**Project table of crystals of space group Cm with band gaps**

For this entry we calculated the band gaps of 11 crystals of space group Cm, using r2SCAN as implemented in the unnamed plane-wave code. We did not relax the structures again here. They come from an earlier relaxation with PBE. Unlike the other columns, the mean atomic mass is simply worked out from the formula.

| crystal | band gap (eV) | mean atomic mass (u) |
|---|---|---|
| WMoSi2Ge2 | 0.00 | 80.2 |
| NiCu2Ru | 0.00 | 71.7 |
| LaTa2AlS8 | 1.20 | 65.4 |
| Si7Ge8Sn | 0.59 | 56.0 |
| Y2TaSbO8 | 3.82 | 50.7 |
| ZnCdGe2O4 | 1.25 | 48.4 |
| Y2TaAsO8 | 3.07 | 46.8 |
| Y2TaPO8 | 3.20 | 43.1 |
| Y2TaNO8 | 0.44 | 41.7 |
| Al2Ga3InN6 | 2.08 | 38.5 |
| Sc2SiGeO7 | 4.94 | 27.5 |

There is a rough trend in the table: a larger band gap mostly comes with a lower mean atomic mass. Take Y2TaSbO8 (band gap 3.82 eV, mean atomic mass 50.7 u) and Y2TaNO8 (band gap 0.44 eV, mean atomic mass 41.7 u). The first has the larger band gap, but its mean atomic mass is higher, which goes against the trend. Another case is Y2TaPO8 against Al2Ga3InN6. With 3.20 eV, Y2TaPO8 has a larger band gap than Al2Ga3InN6 with 2.08 eV, and still the mean atomic mass of Y2TaPO8, 43.1 u, is higher than that of Al2Ga3InN6, 38.5 u.